Table of ionisation energy, maximum atomic spin moment and electron affinity for films with (110) faces

The table below lists the ionisation energy, maximum atomic spin moment and electron affinity of 7 films with (110) faces. All values were calculated with PBE in the unnamed plane-wave code.

| crystal | crystal structure | film | ionisation energy (eV) | max. spin moment of an atom (μB) | electron affinity (eV) |
|---|---|---|---|---|---|
| K2MgMnF6(110) | C2/m | 12.4 Å | 3.469 | 4.1 | 1.266 |
| Cs2TlMoF6(110) | Fm-3m | 6.8 Å | 2.931 | 1.6 | 1.772 |
| Cs3CoF6(110) | Fm-3m | 6.8 Å | 4.477 | 2.9 | 4.107 |
| Na2FeCoF6(110) | C2/m | 8.9 Å | 4.325 | 3.4 | 4.211 |
| TiTaO4(110) | I4_1md | 9.5 Å | 4.381 | 0.7 | 4.284 |
| HfVO4(110) | I4_1md | 4.7 Å | 4.813 | 0.7 | 4.609 |
| Cu2P2O7(110) | C2/m | 5.2 Å | 6.999 | 0.6 | 6.692 |

Where the maximum atomic spin moment is larger, the electron affinity is usually smaller. One exception is Na2FeCoF6(110). Its maximum atomic spin moment of 3.4 μB exceeds the 1.6 μB of Cs2TlMoF6(110), but its electron affinity (4.211 eV) is larger than that of Cs2TlMoF6(110) (1.772 eV).